**Films with (010) faces: mean nearest-neighbour distance and surface energy**

The table lists the mean nearest-neighbour distance and surface energy of 7 films with (010) faces, all calculated with PET-OMAD-S in UPET.

| crystal | crystal structure | film | mean nearest-neighbour distance (Å) | surface energy (J/m²) |
|---|---|---|---|---|
| W3Mo(010) | P2_1/m | 6.7 Å | 2.6699 | 3.42 |
| HfPdSi(010) | Pnma | 3.9 Å | 2.5323 | 2.20 |
| Al3Cu(010) | C2/m | 9.8 Å | 2.5934 | 1.14 |
| TiSiO4(010) | Cmmm | 12.6 Å | 1.8026 | 1.04 |
| In6SbAs5(010) | Cm | 19.6 Å | 2.6442 | 0.53 |
| AuPdSn8(010) | C222 | 11.7 Å | 2.7660 | 0.39 |
| Hg2SeS(010) | Cm | 10.6 Å | 2.5131 | 0.16 |

We find the largest mean nearest-neighbour distance for AuPdSn8(010), at 2.7660 Å, and the smallest mean nearest-neighbour distance for TiSiO4(010), at 1.8026 Å. We see no clear link between the mean nearest-neighbour distance and the surface energy here.